**Worked example with crystals of three elements: bulk modulus and transverse speed of sound**

Here we look at 9 crystals of three elements. For each one, the table gives the bulk modulus and transverse speed of sound as calculated with PBEsol using Quantum ESPRESSO.

```json
[
  {"crystal": "Pb2ClF3 (R3m)", "bulk modulus (GPa)": 45.0, "transverse speed of sound (km/s)": 1.434},
  {"crystal": "La4BiSb3 (Pm-3m)", "bulk modulus (GPa)": 56.5, "transverse speed of sound (km/s)": 2.097},
  {"crystal": "Al3InAs4 (P-43m)", "bulk modulus (GPa)": 68.0, "transverse speed of sound (km/s)": 2.885},
  {"crystal": "MgAl2Se4 (spinel)", "bulk modulus (GPa)": 68.8, "transverse speed of sound (km/s)": 2.535},
  {"crystal": "Zn2SO (P-4m2)", "bulk modulus (GPa)": 105.1, "transverse speed of sound (km/s)": 2.672},
  {"crystal": "Sc3AlO (Pm-3m)", "bulk modulus (GPa)": 110.7, "transverse speed of sound (km/s)": 4.447},
  {"crystal": "YOF (R-3m)", "bulk modulus (GPa)": 144.2, "transverse speed of sound (km/s)": 3.565},
  {"crystal": "MgScB4 (Pmmm)", "bulk modulus (GPa)": 176.2, "transverse speed of sound (km/s)": 7.159},
  {"crystal": "ScTiN2 (P4/mmm)", "bulk modulus (GPa)": 254.3, "transverse speed of sound (km/s)": 6.237}
]
```

Among these crystals, MgScB4 has the highest transverse speed of sound (7.159 km/s). The lowest value, 1.434 km/s, is found for Pb2ClF3. Next, compare bulk modulus and transverse speed of sound. In this table, a higher bulk modulus usually goes along with a higher transverse speed of sound. Exceptions do occur, such as MgAl2Se4 compared with Al3InAs4. With 68.8 GPa against 68.0 GPa, MgAl2Se4 has the higher bulk modulus, but its transverse speed of sound (2.535 km/s) is lower than that of Al3InAs4 (2.885 km/s).